This table gives calculated values of the minimum direct gap, density and mean nearest-neighbour distance for 9 crystals of three elements. The calculations used LDA as implemented in GPAW 26.7.0.

```
crystal           minimum direct gap (eV)  density (g/cm³)  mean nearest-neighbour distance (Å)
ZrSnO4 (Cmmm)                        2.34            6.282                                2.053
ZnCdTe2 (P3m1)                       0.75            6.083                                2.638
Zn3HgS4 (P-4m2)                      1.12            5.482                                2.321
LiIO3 (P6_3)                         2.93            4.998                                1.908
Li2SnO2 (P-3m1)                      1.10            4.913                                2.080
KNbS2 (P6_3/mmc)                     1.47            4.316                                2.607
TiSi3O8 (Pmmm)                       1.08            4.287                                1.783
CuBS2 (I-42d)                        1.61            4.277                                1.999
LiYS2 (R-3m)                         2.71            3.498                                2.662
```

There is no obvious connection here between the minimum direct gap and the density. A mean density of 4.393 g/cm³ is found for the 4 crystals that contain sulfur, against 5.313 g/cm³ for all other entries.